This table gives calculated outward shift of the neighbours, maximum shift of a host atom and defect formation energy for 16 point defects in crystals that contain indium. The calculations used PBEsol and were run in VASP.

| crystal | crystal structure | defect | mean outward shift of neighbours (Å) | max. shift of a host atom (Å) | defect formation energy (eV) |
|---|---|---|---|---|---|
| Sc3In | Cu3Au type | Sc vacancy, cell of 31 atoms | −0.05 | 0.11 | 1.4 |
| Ga2InSb2P | Imm2 | Ga vacancy (next to 2 P and 2 Sb), cell of 29 atoms | −0.24 | 0.48 | 2.2 |
| Ga2InN3 | P6_3mc | N vacancy (next to 1 Ga and 3 In), cell of 35 atoms | −0.07 | 0.20 | 1.5 |
| InP | rock salt | In-on-P antisite, cell of 32 atoms | 0.18 | 0.18 | 0.2 |
| Ga2In2AsP3 | Pmm2 | As vacancy, cell of 31 atoms | −0.19 | 0.54 | 2.4 |
| Al2InP3 | Imm2 | Al vacancy, cell of 29 atoms | −0.18 | 0.26 | 5.1 |
| Na3In2Ag | Fd-3m | In-on-Na antisite, cell of 24 atoms | −0.05 | 0.08 | 0.1 |
| AlIn3O6 | R3 | In vacancy (site 2 of 3), cell of 39 atoms | 0.17 | 0.35 | 8.3 |
| GaInAsP | R3m | Ga vacancy, cell of 27 atoms | −0.58 | 2.18 | 2.3 |
| Al5InSb6 | C222 | Al vacancy (site 2 of 3), cell of 23 atoms | −0.26 | 0.36 | 2.4 |
| Sc2InN3 | C2/m | N vacancy (site 2 of 4), cell of 23 atoms | 0.01 | 0.22 | 2.6 |
| LiInO2 | I4_1/amd | Li vacancy, +1.2% biaxial strain in the (001) plane, cell of 31 atoms | 0.12 | 0.15 | 4.6 |
| ScInCu2O4 | R-3m | Cu-on-Sc antisite, cell of 32 atoms | −0.01 | 0.05 | 8.2 |
| Al2Ga3InN6 | R3 | N vacancy (site 1 of 4), cell of 23 atoms | −0.01 | 0.09 | 4.2 |
| In3AsPN | P3m1 | P vacancy, cell of 23 atoms | −0.27 | 0.89 | 1.6 |
| In6As5P | Cm | As vacancy (site 2 of 5), cell of 23 atoms | −0.14 | 0.69 | 2.3 |

The outward shift of the neighbours mostly goes down as the maximum shift of a host atom goes up. The In vacancy in AlIn3O6 and the Sc vacancy in Sc3In run the other way. The maximum shift of a host atom of the In vacancy in AlIn3O6, at 0.35 Å, is larger than the 0.11 Å of the Sc vacancy in Sc3In, yet the outward shift of the neighbours of the In vacancy in AlIn3O6 is larger, at 0.17 Å against −0.05 Å. Likewise, the In-on-P antisite in InP has a larger maximum shift of a host atom than the Cu-on-Sc antisite in ScInCu2O4, at 0.18 Å against 0.05 Å, and still a larger outward shift of the neighbours, at 0.18 Å against −0.01 Å.

All defects here are neutral, and their energies assume atoms are exchanged with the pure elements.